## Hydrogen interstitials in crystals that contain tungsten: maximum shift of a host atom, defect formation energy and density of states near the Fermi level

For 9 hydrogen interstitials in crystals that contain tungsten, the table gives the maximum shift of a host atom, defect formation energy and density of states near the Fermi level as calculated with PBEsol in the unnamed code.

| crystal | crystal structure | defect | max. shift of a host atom (Å) | defect formation energy (eV) | DOS within 0.4 eV of the Fermi level (states/eV per atom) |
|---|---|---|---|---|---|
| Ta8W | I4/mmm | H interstitial, cell of 28 atoms | 0.07 | −0.493 | 1.092 |
| WMo3 | P4/mmm | H interstitial, cell of 33 atoms | 0.09 | 0.550 | 0.607 |
| WN | wurtzite | H interstitial, cell of 37 atoms | 0.05 | −0.203 | 0.601 |
| W7Mo | C2/m | H interstitial, cell of 33 atoms | 0.07 | 0.676 | 0.502 |
| W | bcc | H interstitial, cell of 33 atoms | 0.06 | 0.781 | 0.476 |
| TaW2Mo2C5 | P3m1 | H interstitial, cell of 41 atoms | 0.03 | −0.056 | 0.265 |
| W4Si5Ge3 | Cm | H interstitial, cell of 37 atoms | 0.19 | 1.136 | 0.177 |
| W4Si7Ge | Amm2 | H interstitial, cell of 37 atoms | 0.15 | 1.282 | 0.160 |
| WB4 | Immm | H interstitial, cell of 41 atoms | 0.10 | 1.256 | 0.107 |

The highest density of states near the Fermi level belongs to the H interstitial in Ta8W (1.092 states/eV per atom), the lowest density of states near the Fermi level to the H interstitial in WB4 (0.107 states/eV per atom). A higher density of states near the Fermi level generally goes with a lower defect formation energy. An exception: the H interstitial in W7Mo, with a higher density of states near the Fermi level than the H interstitial in TaW2Mo2C5 (0.502 states/eV per atom against 0.265 states/eV per atom), has a defect formation energy of 0.676 eV, which is higher than the −0.056 eV of the H interstitial in TaW2Mo2C5. For the H interstitial in WMo3, the density of states near the Fermi level is 0.607 states/eV per atom and the defect formation energy is 0.550 eV. For the H interstitial in WN, these are 0.601 states/eV per atom and −0.203 eV. The density of states near the Fermi level is nearly the same, the defect formation energy clearly is not. The defects considered carry no charge, and the reference for exchanged atoms is the pure elements.